**Shear modulus and elastic constant C44 in crystals of two elements**

Listed are 11 crystals of two elements with their shear modulus and elastic constant C44, as calculated with PET-MAD-S 1.6 in UPET 0.3.1. Unlike the other quantities, the mean atomic mass is taken from the formula rather than calculated.

\begin{tabular}{lrrr}
\hline
crystal & mean atomic mass (u) & shear modulus (GPa) & C44 (GPa) \\
\hline
CaLi (CsCl type) & 23.5 & 10 & 13 \\
Al2Te3 (R-3c) & 87.4 & 22 & 16 \\
SnF2 (fluorite) & 52.2 & 22 & 20 \\
PtPb2 (fluorite) & 203.2 & 24 & 20 \\
YHg (CsCl type) & 144.7 & 26 & 35 \\
AuPt (R-3m) & 196.0 & 35 & 20 \\
RbC8 (P6/mmm) & 20.2 & 48 & 1 \\
ZnO (rock salt) & 40.7 & 76 & 96 \\
SnC (P6\_3mc) & 65.4 & 86 & 73 \\
Sc2O3 (R-3c) & 27.6 & 87 & 93 \\
NbP (I4\_1md) & 61.9 & 98 & 97 \\
\hline
\end{tabular}

Elastic constant C44 and shear modulus tend to rise together, a higher elastic constant C44 mostly going with a higher shear modulus. Although the elastic constant C44 of SnF2 is higher than that of RbC8 (20 GPa against 1 GPa), its shear modulus is lower (22 GPa against 48 GPa). CaLi has the lowest shear modulus (10 GPa), and NbP the highest (98 GPa).